This table shows the minimum direct gap, ionisation energy and electron affinity of 6 films with (11-20) faces. None of the values is measured: all were calculated in Quantum ESPRESSO with PBE. The crystal structures were relaxed beforehand with r2SCAN, a different method from the one used for these values.

```
crystal         crystal structure    film  minimum direct gap (eV)  ionisation energy (eV)  electron affinity (eV)
CsAsF6(11-20)                 R-3   7.4 Å                      5.8                   9.212                   3.383
NaBiF4(11-20)                R-3m   6.0 Å                      3.8                   6.196                   2.451
CdHgSeS(11-20)                R3m   4.2 Å                      1.5                   5.606                   4.100
LaCuO2(11-20)                R-3m   3.8 Å                      2.4                   4.059                   1.732
NaLaO2(11-20)                R-3m   5.4 Å                      1.8                   3.351                   1.594
Cs2O(11-20)                  R-3m  10.3 Å                      0.8                   2.221                   1.444
```

Of all the crystals listed, CdHgSeS(11-20) has the largest electron affinity, at 4.100 eV. The smallest electron affinity belongs to Cs2O(11-20), at 1.444 eV. There is a tendency in the table for the electron affinity to be larger where the ionisation energy is higher. We should not read too much into this tendency. For CsAsF6(11-20) the ionisation energy is 9.212 eV and for CdHgSeS(11-20) it is 5.606 eV, so CsAsF6(11-20) has the higher ionisation energy. Its electron affinity, however, is smaller, at 3.383 eV against 4.100 eV. Among the crystals, 3 contain oxygen. Their mean electron affinity is 1.590 eV, against 3.311 eV for the other crystals.